**Crystals of three elements: formation energy, volume per atom and density**

This table holds formation energy, volume per atom and density of 9 crystals of three elements. None of it is measured. I calculated everything with SOGGA in VASP.

```
crystal,structure,formation energy (eV/atom),volume per atom (Å³),density (g/cm³)
AlWSe4,Cmmm,-0.26,21.566,6.8
In2AsP,P4/mmm,-0.03,21.166,6.6
Al3InSe4,Pm-3m,-0.37,20.748,5.1
Ga2AsN,Cm,-0.28,15.977,5.9
TiNiGe,P-62m,-0.75,13.396,7.4
NiPdGe,P-62m,-0.42,13.077,10.1
ZrTa3C4,Pmmm,-0.75,11.269,12.6
Ta3MoC4,Pmmm,-0.48,10.708,13.3
W3SiO8,Immm,-2.05,10.101,9.7
```

A higher formation energy tends to go with a larger volume per atom, though not in every case. One exception: Ta3MoC4 has a higher formation energy than TiNiGe, -0.48 eV/atom against -0.75 eV/atom, but its volume per atom is smaller, 10.708 Å³ against 13.396 Å³.